Ran 15 crystals of space group P1 that contain nitrogen in VASP with r2SCAN. The table lists the resulting lattice parameter b and lattice parameter a.

```
crystal        b (Å)  a (Å)
Zr3Si6Ge3N16   8.068   6.07
AlGaAsN        7.069   6.32
Al5Ga3P4N4     6.972   6.04
Sc3Al2InN6     6.916   5.38
AlGa6InN8      6.151   6.15
Sc4AlGa2BN8    5.993   5.55
YAlIn2N4       5.968   5.95
YZn2InSi2N6    5.713   5.12
Al3Ga2InN6     5.551   5.55
SiGe3N4O2      5.423   5.05
Ta4Nb2C2N      5.371   4.93
MgZnSiGeN4     5.363   5.09
MgZn3Si2Ge2N8  5.349   5.09
Ta4Nb2CN2      5.333   4.93
TiTaNbCN2      5.259   5.11
```

Lattice parameter b and lattice parameter a tend to rise together here. There are exceptions. Not all pairs follow. For Ta4Nb2C2N, lattice parameter b is 5.371 Å and lattice parameter a is 4.93 Å. For TiTaNbCN2, lattice parameter b is 5.259 Å and lattice parameter a is 5.11 Å. So the larger lattice parameter b comes with the smaller lattice parameter a here.